Densities of states near the Fermi level of crystals of the CsCl type: calculated values

Please find below the densities of states near the Fermi level of 8 crystals of the CsCl type, which I calculated with WC in Elk 10.4.9. All structures had first been relaxed with PBEsol, and the calculations were made on those. I should add that the mean atomic mass comes from the formula, not from the calculations.

| crystal | mean atomic mass (u) | DOS within 0.2 eV of the Fermi level (states/eV per atom) |
|---|---|---|
| TaNb | 136.93 | 1.409 |
| RuSi | 64.58 | 0.118 |
| OsSi | 109.16 | 0.133 |
| CaTl | 122.23 | 0.487 |
| SrTl | 146.00 | 0.583 |
| MgTl | 114.34 | 0.371 |
| AlRh | 64.95 | 0.267 |
| LaCd | 125.66 | 1.300 |

The highest density of states near the Fermi level belongs to TaNb (1.409 states/eV per atom), and the lowest density of states near the Fermi level to RuSi (0.118 states/eV per atom). Crystals with a higher density of states near the Fermi level tend, on the whole, to have a higher mean atomic mass as well. An exception can be seen in TaNb, whose density of states near the Fermi level (1.409 states/eV per atom) is higher than that of SrTl (0.583 states/eV per atom), while its mean atomic mass (136.93 u) is lower than that of SrTl (146.00 u). The density of states near the Fermi level increases steadily down the group in the series MgTl 0.371 states/eV per atom, CaTl 0.487 states/eV per atom, SrTl 0.583 states/eV per atom.